Values of formation energies for crystals that contain selenium

The following table covers 7 crystals that contain selenium. It shows their calculated formation energies, obtained with PBEsol in VASP 6.6.1. The mean atomic mass is not a calculated result. It follows directly from the formula of each crystal.

| crystal | formation energy (eV/atom) | mean atomic mass (u) |
|---|---|---|
| CsRbSe3 (Cmc2_1) | −0.8077 | 91 |
| Co2GeSeS2 (P2_1) | −0.4801 | 56 |
| Cd2TeSe (C2) | −0.4582 | 108 |
| Fe2SeS (Pmc2_1) | −0.3274 | 56 |
| Pt4Se3S (P-1) | −0.3172 | 131 |
| Hg4Se3S (P-43m) | −0.1904 | 134 |
| Hg8Te4Se3S (C2/m) | −0.0621 | 149 |

Sorting the rows by formation energy reveals a pattern. Crystals whose formation energy is higher tend to have a mean atomic mass that is higher, though not in every case. Fe2SeS and CsRbSe3 go against this tendency. Fe2SeS has the higher formation energy of the two (−0.3274 eV/atom and −0.8077 eV/atom), but its mean atomic mass of 56 u is lower than that of CsRbSe3, which is 91 u.